### Crystals that contain aluminium: volume per atom, maximum zone-centre phonon frequency without LO shift, elastic constant C12 and elastic constant C11

Below are 13 crystals that contain aluminium. The volume per atom, maximum zone-centre phonon frequency without LO shift, elastic constant C12 and elastic constant C11 shown for them are PET-OMAD-S results from UPET.

```
crystal                volume per atom (Å³)  max. phonon at Γ, no LO shift (cm⁻¹)  C12 (GPa)  C11 (GPa)
Ti2Al3C4 (P6_3/mmc)                   10.67                                 894.5      155.2        398
Hf5Al2C3 (R-3m)                       15.53                                 606.3       79.2        279
TiAlAgIr (F-43m)                      14.92                                 283.3      164.7        199
Zr4AlSn (P-6m2)                       20.72                                 277.1       96.0        180
Ti2NbAl5 (P4/mmm)                     15.75                                 326.7       88.9        172
HfAl2Ru (F-43m)                       15.62                                 317.1      148.7        158
AlInPt (half-Heusler)                 19.49                                 221.0       94.3        150
AlCu (CsCl type)                      12.90                                 249.7      123.4        112
Al2GaSb2As (I-4m2)                    26.74                                 341.1       22.2        100
ZnAlSbTe (R3m)                        28.57                                 319.0       31.1         89
AlCuGe (half-Heusler)                 16.46                                 268.1       99.5         85
AlIn3Sb4 (P-4m2)                      33.11                                 304.2       17.1         75
ZnAl2Se4 (I-4)                        23.53                                 374.4       27.7         61
```

Put the elastic constant C12 next to the volume per atom. Where the elastic constant C12 is higher, the volume per atom is mostly smaller. Not every pair follows this. For Zr4AlSn, the elastic constant C12 is 96.0 GPa, above the 79.2 GPa of Hf5Al2C3. But the volume per atom of Zr4AlSn is 20.72 Å³, which is larger than the 15.53 Å³ of Hf5Al2C3.